## Calculated Poisson's ratio, elastic constant C44 and band gap for crystals that contain zirconium

For 7 crystals that contain zirconium I give here the Poisson's ratio, elastic constant C44 and band gap. The values come from my own calculations with PBEsol, run in Quantum ESPRESSO.

| crystal | structure | Poisson's ratio | C44 (GPa) | band gap (eV) |
|---|---|---|---|---|
| ZrPdGe | half-Heusler | 0.32 | 75.16 | 0.7 |
| ZrCoSb | half-Heusler | 0.26 | 73.44 | 1.1 |
| ZrIr3 | Cu3Au type | 0.26 | 219.92 | 0.0 |
| ZrSiO4 | I4_1/a | 0.30 | 94.16 | 4.3 |
| ZrPt3 | Cu3Au type | 0.29 | 139.89 | 0.0 |
| Zr2HfCN2 | I4/mmm | 0.22 | 156.29 | 0.0 |
| ZrTiO4 | I4_1/amd | 0.38 | 30.36 | 3.5 |

I see a general tendency for the band gap to be smaller in crystals whose elastic constant C44 is higher. The tendency does not hold for ZrSiO4 and ZrCoSb: with 94.16 GPa the elastic constant C44 of ZrSiO4 is higher than the 73.44 GPa of ZrCoSb, while the band gap of ZrSiO4, 4.3 eV, is larger than that of ZrCoSb, 1.1 eV.